### Crystals that contain tungsten: mean nearest-neighbour distance, formation energy and density

The table lists the mean nearest-neighbour distance, formation energy and density of 20 crystals that contain tungsten, calculated with PBEsol in VASP.

```
crystal,structure,mean nearest-neighbour distance (Å),formation energy (eV/atom),density (g/cm³)
Gd2WSiO8,I-4,1.8354,-3.0373,7.634
Zr2WSiO8,R3m,1.7794,-2.6037,2.785
TiV2WO8,Pm,1.9093,-2.5302,6.192
W3MoO12,Cm,1.7957,-2.1628,6.243
WSnO4,Pnna,1.9117,-1.9568,7.459
WMoO5,Pmc2_1,1.8200,-1.9382,5.121
HfV2WN4,P3m1,2.1121,-1.1321,11.220
HfTi2W3N6,P3m1,2.1619,-1.0433,12.529
Ta3WC2,P3m1,2.1563,-0.5209,15.640
HfWSi4,F222,2.5414,-0.4627,9.059
NbW4MoC6,P-6m2,2.1870,-0.2308,13.202
NbWGe4,P4/mmm,2.7137,-0.2091,10.198
VWC2,Pmm2,2.1369,-0.1645,11.067
Al5CoW2,P4/mmm,2.6418,-0.0984,8.169
TaW,Cmm2,2.7395,-0.0510,18.290
W3Mo2,R-3m,2.7229,-0.0073,15.843
WGe,WC type,2.5626,0.1529,13.626
Co3Cu3W2,Amm2,2.4720,0.1875,12.927
WSiC2,Cm,1.9085,0.2851,8.503
CoW6Mo,P-6m2,2.7052,0.4473,17.121
```

Where the formation energy is higher, the mean nearest-neighbour distance tends to be larger as well. The tendency does not hold for WSiC2 against HfWSi4. With a formation energy of 0.2851 eV/atom against -0.4627 eV/atom, WSiC2 still has a mean nearest-neighbour distance of 1.9085 Å, which is smaller than the 2.5414 Å of HfWSi4. Averaged over the 6 crystals that contain oxygen, the formation energy is -2.3715 eV/atom, against -0.2034 eV/atom for the others.